The lattice parameter a, bulk modulus and formation energy in this table came from MACE-MPA-0 calculations run in MACE, one for each of the 7 crystals of space group Pn-3m.

| crystal | a (Å) | bulk modulus (GPa) | formation energy (eV/atom) |
|---|---|---|---|
| Zr2HO3 | 5.0976 | 218 | −2.68 |
| Ni2Si3Ge | 5.5333 | 141 | −0.27 |
| Cu2O | 4.2918 | 115 | −0.49 |
| Al3GaPt2 | 5.9495 | 111 | −0.82 |
| AlGa3Au2 | 6.1596 | 77 | −0.28 |
| Ag2O | 4.8336 | 61 | −0.18 |
| Hg3P2 | 6.3510 | 49 | 0.45 |

Looking down the bulk modulus column, Zr2HO3 came out on top with 218 GPa, while Hg3P2 was at the other end with 49 GPa. Crystals whose bulk modulus was higher usually had a formation energy that was lower, with some exceptions. Take Ni2Si3Ge and Al3GaPt2. Ni2Si3Ge had a higher bulk modulus (141 GPa vs. 111 GPa) but a higher formation energy (−0.27 eV/atom vs. −0.82 eV/atom), which went against the trend.